## Table of calculated minimum optical phonon frequency, volume per atom, longitudinal speed of sound and density: crystals that contain sulfur

We calculate the minimum optical phonon frequency, volume per atom, longitudinal speed of sound and density of 11 crystals that contain sulfur with PBE, using GPAW, and collect the values in the table below.

<table>
<tr><th>crystal</th><th>min. optical phonon at Γ (cm⁻¹)</th><th>volume per atom (Å³)</th><th>longitudinal speed of sound (km/s)</th><th>density (g/cm³)</th></tr>
<tr><td>In2TeS (Pmn2_1)</td><td>32.3</td><td>30.8</td><td>2.4</td><td>5.245</td></tr>
<tr><td>CaCdSeS (Pmm2)</td><td>51.4</td><td>30.5</td><td>3.8</td><td>3.585</td></tr>
<tr><td>CdHgS2 (P-4m2)</td><td>36.0</td><td>26.5</td><td>3.6</td><td>5.916</td></tr>
<tr><td>CaLu2S4 (spinel)</td><td>49.9</td><td>26.1</td><td>4.2</td><td>4.711</td></tr>
<tr><td>ZnCdSeS (Pmm2)</td><td>60.5</td><td>24.6</td><td>4.2</td><td>4.877</td></tr>
<tr><td>Zn2TeS (R3m)</td><td>53.0</td><td>24.6</td><td>4.2</td><td>4.905</td></tr>
<tr><td>NaScTeS (R3m)</td><td>111.5</td><td>24.5</td><td>4.4</td><td>3.863</td></tr>
<tr><td>BeCd2Se2S (Imm2)</td><td>44.4</td><td>23.6</td><td>4.2</td><td>4.965</td></tr>
<tr><td>LiInS2 (I-42d)</td><td>85.8</td><td>23.4</td><td>4.3</td><td>3.302</td></tr>
<tr><td>MgS (wurtzite)</td><td>89.2</td><td>23.1</td><td>6.3</td><td>2.028</td></tr>
<tr><td>Al5AuS8 (F-43m)</td><td>66.8</td><td>18.8</td><td>6.0</td><td>3.703</td></tr>
</table>

Ranking the crystals by volume per atom and by longitudinal speed of sound gives broadly opposite orders, with a larger volume per atom usually meaning a lower longitudinal speed of sound. CaCdSeS departs from this tendency: its volume per atom is larger than that of CdHgS2 (30.5 Å³ against 26.5 Å³), yet its longitudinal speed of sound is higher (3.8 km/s against 3.6 km/s). LiInS2 and MgS have nearly the same volume per atom (23.4 Å³ and 23.1 Å³) but clearly different values of the longitudinal speed of sound (4.3 km/s and 6.3 km/s).